Results for crystals of three elements: formation energy and mean nearest-neighbour distance

Using Quantum ESPRESSO, the formation energy and mean nearest-neighbour distance of 12 crystals of three elements were calculated with PBEsol. The results are tabulated below.

| crystal | structure | formation energy (eV/atom) | mean nearest-neighbour distance (Å) |
|---|---|---|---|
| ScTi6Nb | P-6m2 | 0.063 | 2.868 |
| Mn3Zn12Fe | Im-3m | -0.021 | 2.620 |
| Hf3TaC4 | P-43m | -0.259 | 2.105 |
| Rb2SnI6 | Fm-3m | -1.071 | 3.129 |
| LiNbBr6 | R-3 | -1.178 | 2.539 |
| LiCuO | I4/mmm | -1.210 | 1.868 |
| Sc3GaN4 | R-3m | -1.605 | 2.195 |
| CaPdO2 | P4/mmm | -1.668 | 2.135 |
| AgNbO3 | R-3 | -1.912 | 1.997 |
| CsReO4 | I4_1/amd | -1.928 | 1.959 |
| ScBiO3 | Cc | -2.414 | 2.104 |
| TaNbO5 | P2_1/m | -2.805 | 1.889 |

The largest mean nearest-neighbour distance in the table is found for Rb2SnI6 (3.129 Å), the smallest for LiCuO (1.868 Å). In general, the formation energy is higher where the mean nearest-neighbour distance is larger. One exception is given by ScBiO3 and LiCuO, with values of mean nearest-neighbour distance of 2.104 Å and 1.868 Å and values of formation energy of -2.414 eV/atom and -1.210 eV/atom. Here the crystal with the larger mean nearest-neighbour distance, ScBiO3, has the lower formation energy. Values of formation energy of -0.259 eV/atom for Hf3TaC4 and -1.668 eV/atom for CaPdO2 are found, despite nearly equal values of mean nearest-neighbour distance of 2.105 Å and 2.135 Å.